The change in volume per atom, distance to the site's neighbours and gap between filled and empty levels of point defects in crystals that contain sulfur

We calculated the change in volume per atom, distance to the site's neighbours and gap between filled and empty levels of 16 point defects in crystals that contain sulfur with HSE06 in the unnamed code. The table reports the results.

| crystal | crystal structure | defect | change in volume (%) | mean distance to neighbours (Å) | gap between filled and empty levels (eV) |
|---|---|---|---|---|---|
| Cu2SiS3 | Cmc2_1 | Zn-doped, cell of 36 atoms | 1.078 | 2.3566 | 0.888 |
| TiS2 | I4_1/amd | In-doped, cell of 24 atoms | 2.495 | 2.6026 | 0.000 |
| PdS | P4_2/m | Sb-doped, cell of 32 atoms | 2.251 | 2.5427 | 0.000 |
| Cu2ZnSnS4 | I-4 | Se-doped, cell of 32 atoms | 1.908 | 2.6590 | 1.368 |
| Mg2AlAgS4 | I-42m | Ca-doped, cell of 64 atoms | 1.033 | 2.6692 | 3.487 |
| AgGaS2 | I-42d | 6.25% In | 0.835 | 2.4575 | 2.172 |
| ZnCu2GeS4 | Pmn2_1 | 12.5% Ga | 0.520 | 2.3143 | 0.000 |
| NbTl3S4 | I-43m | 16.7% Hg | −3.259 | 2.9432 | 0.000 |
| ZnAlPS | R3m | Ga-doped, cell of 64 atoms | 0.247 | 2.3891 | 0.000 |
| ZnGa2S4 | P-42m | As-doped, cell of 28 atoms | 1.563 | 2.4237 | 1.549 |
| SrCu2SiS4 | I-42m | Ge-doped, cell of 32 atoms | 0.884 | 2.2067 | 2.353 |
| CdAg2SnSeS3 | Cm | 8.33% Cl | 1.469 | 2.7848 | 0.000 |
| BaBBiS4 | P-1 | In-doped, cell of 42 atoms | 2.854 | 2.4442 | 2.520 |
| Ag2GeTeS2 | Imm2 | 10% Cd | 1.109 | 2.6407 | 0.000 |
| CuInS2 | I-42d | Ru-doped, cell of 40 atoms | 0.725 | 2.4225 | 0.952 |
| Ag3AsS4 | Pmn2_1 | Te-doped, cell of 32 atoms | 2.092 | 2.7086 | 1.313 |

Sorting the crystals by gap between filled and empty levels leaves their changes in volume per atom without a recognizable pattern.